The table below lists the volume per atom and density of states near the Fermi level of 13 crystals that contain phosphorus, calculated with LDA in VASP.

| crystal | volume per atom (Å³) | DOS within 0.2 eV of the Fermi level (states/eV per atom) |
|---|---|---|
| AlB3PN3 (P3m1) | 8.200 | 0.10 |
| Nb2AsP (Imm2) | 16.119 | 0.17 |
| Al2B2PN3 (Pmm2) | 9.327 | 0.17 |
| MgHfP2 (R-3m) | 17.829 | 0.18 |
| CdCuPF (P-6m2) | 16.765 | 0.24 |
| Sc5P2N3 (R-3m) | 13.256 | 0.26 |
| TiP (P6_3/mmc) | 14.714 | 0.35 |
| BiP6 (C2/m) | 18.232 | 0.40 |
| VMoP2 (P3m1) | 13.364 | 0.52 |
| In2AsP (R-3m) | 20.979 | 0.52 |
| CrP (NiAs type) | 11.679 | 0.60 |
| VP (NiAs type) | 12.655 | 0.60 |
| TaP2 (P6/mmm) | 14.184 | 0.63 |

The volume per atom does not appear to follow the density of states near the Fermi level in any clear way across this table. Averaging over the 3 crystals that contain nitrogen, we obtain a volume per atom of 10.261 Å³, whereas the rest of the table gives 15.652 Å³. We should keep in mind that volumes from LDA tend to be slightly smaller than measured, which makes the densities slightly too high.